The table lists the calculated distance to the site's neighbours, maximum atomic spin moment and gap between filled and empty levels of 9 arsenic-doped crystals that contain sulfur, obtained with PBEsol in GPAW 26.7.0.

\begin{tabular}{lrrrrr}
\hline
crystal & crystal structure & defect & mean distance to neighbours (Å) & max. spin moment of an atom (μB) & gap between filled and empty levels (eV) \\
\hline
GaS & – & As-doped, sheet, cell of 36 atoms & 2.3953 & 0.171 & 0.16 \\
SiGeS4 & I-4 & As-doped, cell of 30 atoms & 2.3964 & 0.283 & 0.52 \\
Al6Te2Se3S & – & As-doped, sheet, cell of 36 atoms & 2.4312 & 0.170 & 0.22 \\
GaInSeS & – & As-doped, sheet, cell of 36 atoms & 2.4573 & 0.172 & 0.17 \\
Al4Te2SeS & – & As-doped, sheet, cell of 32 atoms & 2.4703 & 0.163 & 0.10 \\
Li8TeS3 & Pm-3m & As-doped, cell of 48 atoms & 2.5621 & 0.221 & 0.00 \\
SrCa4S5 & R-3m & As-doped, cell of 30 atoms & 2.9189 & 0.232 & 0.00 \\
BaCa2S3 & P-3m1 & As-doped, cell of 24 atoms & 2.9441 & 0.249 & 0.00 \\
CsLaS2 & R-3m & As-doped, cell of 28 atoms & 3.0252 & 0.243 & 0.00 \\
\hline
\end{tabular}

For As-doped GaS and As-doped SiGeS4, the distance to the site's neighbours is almost the same (2.3953 Å, 2.3964 Å), while the gap between filled and empty levels differs clearly (0.16 eV, 0.52 eV). The crystals with a larger distance to the site's neighbours mostly have a smaller gap between filled and empty levels. One exception is As-doped Al6Te2Se3S, whose distance to the site's neighbours (2.4312 Å) is larger than that of As-doped GaS (2.3953 Å) while its gap between filled and empty levels (0.22 eV) is larger than that of As-doped GaS (0.16 eV).